**Table of density of states near the Fermi level, mean nearest-neighbour distance and Fermi velocity for crystals that contain carbon**

Listed here are density of states near the Fermi level, mean nearest-neighbour distance and Fermi velocity for 18 crystals that contain carbon. The values were obtained from calculations with PBEsol in the unnamed plane-wave code.

```
crystal  structure  DOS within 0.2 eV of the Fermi level (states/eV per atom)  mean nearest-neighbour distance (Å)  mean Fermi velocity (×10⁵ m/s)
ZrNbCN        P3m1                                                       0.20                               2.2289                            4.91
Ge3C          P3m1                                                       0.22                               2.1203                            4.61
ZrAlCN      P4/mmm                                                       0.25                               2.2082                            5.20
ZrC2        P6/mmm                                                       0.29                               2.0252                            8.58
HfNbCN         R3m                                                       0.32                               2.2294                            6.78
ZrNbCN         R3m                                                       0.33                               2.2335                            6.77
TiC2        P6/mmm                                                       0.34                               1.8331                            5.02
W2CO          P3m1                                                       0.36                               2.0101                            2.95
TiMoC2      P4/mmm                                                       0.40                               2.1431                            6.28
ZrMoSiC        R3m                                                       0.43                               2.2838                            3.27
Ti2SiC        R-3m                                                       0.47                               2.2475                            4.08
WGeC2        P-4m2                                                       0.48                               2.0202                            5.50
V2AlC          R3m                                                       0.53                               2.1752                            3.24
TaMoC2       P-3m1                                                       0.56                               2.2156                            3.94
CdGeCO        P3m1                                                       0.61                               2.0175                            3.22
TiWC           R3m                                                       0.69                               2.0918                            2.68
TiCrCN      P4/mmm                                                       0.73                               2.0522                            2.99
NbC        WC type                                                       0.81                               2.2579                            3.71
```

No clear relation between the Fermi velocity and the mean nearest-neighbour distance is seen in this table. ZrMoSiC shows the largest mean nearest-neighbour distance of the table and TiC2 the smallest.